## Films that contain nitrogen: minimum direct gap, electron affinity and mean nearest-neighbour distance

All entries are calculated values: the minimum direct gap, electron affinity and mean nearest-neighbour distance of 17 films that contain nitrogen, computed with LDA using VASP.

```
crystal          crystal structure                    film  minimum direct gap (eV)  electron affinity (eV)  mean nearest-neighbour distance (Å)
InN(10-10)                wurtzite                   9.1 Å                     0.31                   5.080                               2.0754
Sc3Ga2N5(100)                 C2/m                  10.4 Å                     0.94                   4.145                               2.0571
GaN(110)               zinc blende                  11.0 Å                     1.70                   4.379                               1.8956
ScAlN2(11-20)                P-6m2                   7.0 Å                     1.10                   2.570                               1.9454
B3PN2(100)                    Imm2                   8.3 Å                     1.76                   4.640                               1.5893
Ga3B2N5(110)                     –   8 Å, B at the surface                     1.65                   4.941                               1.6993
In3As2N(11-20)                P3m1                   8.0 Å                     0.57                   4.682                               2.3462
Si15P2N18(0001)                  –   7 Å, P at the surface                     1.66                   4.626                               1.7057
Sc2InN3(11-20)                P3m1                   3.4 Å                     1.46                   2.922                               1.9863
AlN(10-10)                wurtzite                  16.1 Å                     2.92                   3.108                               1.8464
AlInSbN(11-20)                 R3m                   3.8 Å                     1.61                   3.899                               2.0607
ZnSiN2(11-20)                  R3m                   4.5 Å                     1.41                   4.780                               1.7313
GaInAsN(11-20)                 R3m                   7.1 Å                     0.49                   4.544                               2.1323
BN(110)                zinc blende                   5.1 Å                     3.15                   4.326                               1.4730
Si2N2O(110)                 Cmc2_1                   9.3 Å                     3.81                   3.339                               1.6473
LiSi2N3(110)                Cmc2_1                   4.6 Å                     3.46                   2.251                               1.7150
Al2Ga3N5(110)                    –  8 Å, Al at the surface                     2.02                   3.930                               1.8580
```

The largest mean nearest-neighbour distance in the table belongs to In3As2N(11-20) (2.3462 Å), the smallest mean nearest-neighbour distance to BN(110) (1.4730 Å). Minimum direct gap and mean nearest-neighbour distance are negatively correlated in this set: crystals whose minimum direct gap is larger mostly have a smaller mean nearest-neighbour distance. AlN(10-10) and Ga3B2N5(110) run counter to this tendency. With 2.92 eV, AlN(10-10) has a larger minimum direct gap than Ga3B2N5(110) with 1.65 eV, but a larger mean nearest-neighbour distance: 1.8464 Å compared with 1.6993 Å.